In this section we look at 9 films that contain gold, whose work function and density of states near the Fermi level were calculated with r2SCAN+SOC in the unnamed plane-wave code and are given in the table below. All crystal structures had first been relaxed with PBEsol, and the calculations were then carried out on those structures.

| crystal | crystal structure | film | work function (eV) | DOS within 0.2 eV of the Fermi level (states/eV per atom) |
|---|---|---|---|---|
| Th2Cu3Au(10-11) | – | 10 Å, Au at the surface | 3.7 | 0.73 |
| CuAuSb(010) | Pmm2 | 6.3 Å | 4.7 | 0.43 |
| In2CuAu3(110) | – | 8 Å, In at the surface | 4.5 | 0.38 |
| AuSn2(111) | fluorite | 7.7 Å | 4.1 | 0.37 |
| AuPd2P(010) | – | 7 Å, Au at the surface | 5.0 | 0.35 |
| RbIn2Au4(101) | I4/mcm | 6.0 Å | 3.4 | 0.34 |
| Ga4In2Cu3Au9(110) | – | 8 Å, Ga at the surface | 4.7 | 0.34 |
| AuSn2Sb2(100) | Aea2 | 13.1 Å | 4.3 | 0.33 |
| LiAuAsCl(010) | Pmmn | 14.3 Å | 4.9 | 0.14 |

The work function is largest for AuPd2P(010), where it reaches 5.0 eV, and smallest for RbIn2Au4(101), where it comes to 3.4 eV. Setting the density of states near the Fermi level beside the work function, we see no recognizable trend in the values of this table.